## Crystals of space group P4mm: density, band gap and effective electron mass

Each row is one of 13 crystals of space group P4mm. The density, band gap and effective electron mass come from calculations with PBE. The program was VASP 6.6.1.

| crystal | density (g/cm³) | band gap (eV) | electron mass (mₑ) |
|---|---|---|---|
| YSc2InN4 | 5.7 | 0.4 | 0.269 |
| Mg4Te2SeS | 4.1 | 1.0 | 0.268 |
| YSc2GaN4 | 5.2 | 0.3 | 0.461 |
| BaCaHf2O6 | 7.2 | 3.4 | 0.564 |
| NaNbBi2O6 | 6.9 | 1.5 | 0.429 |
| Ca2HfSnO6 | 5.7 | 3.1 | 0.431 |
| NaSc2NbO6 | 3.8 | 1.9 | 0.429 |
| Y3GaIn2N6 | 6.6 | 0.4 | 0.102 |
| Sr2ZrHfO6 | 6.2 | 3.4 | 0.593 |
| CaZrO3 | 4.1 | 3.5 | 0.690 |
| ZrHfPb2O6 | 8.8 | 2.2 | 0.333 |
| YSc2AlN4 | 4.6 | 0.4 | 0.233 |
| Ti2SnPb3O9 | 7.5 | 1.2 | 0.527 |

Crystals with a larger band gap tend to have a larger effective electron mass as well. The rule is not strict. Mg4Te2SeS and YSc2GaN4 break the pattern. With 1.0 eV against 0.3 eV, Mg4Te2SeS has the larger band gap. Its effective electron mass of 0.268 mₑ is smaller than the 0.461 mₑ of YSc2GaN4.